The table holds calculated Poisson's ratio and Debye temperature of 8 crystals that contain germanium. Method: CHGNet 0.3.0. Program: the chgnet package.

```
crystal         structure  Poisson's ratio  elastic Debye temperature (K)
CsGeI3   cubic perovskite             0.41                           91.4
CsGeCl3  cubic perovskite             0.35                          188.7
CoGe            CsCl type             0.45                          246.2
GeC           zinc blende             0.44                          309.3
V3GeS4O             P-6m2             0.33                          374.6
GeSnO4               Cmmm             0.33                          487.2
ZrGeO4             Pmn2_1             0.32                          553.6
GeO2             P4_2/mnm             0.27                          633.8
```

Crystals with a higher Debye temperature mostly have a lower Poisson's ratio. Compare CoGe and CsGeI3. For CoGe, the Debye temperature is 246.2 K, for CsGeI3 it is 91.4 K. So the Debye temperature of CoGe is higher. But the Poisson's ratio of CoGe, 0.45, is higher than that of CsGeI3, 0.41.

Split the table by whether the crystals contain oxygen. The 4 that do have a mean Poisson's ratio of 0.31. The others have a mean of 0.41. CoGe has the highest Poisson's ratio in the table, 0.45. The lowest Poisson's ratio belongs to GeO2, with 0.27.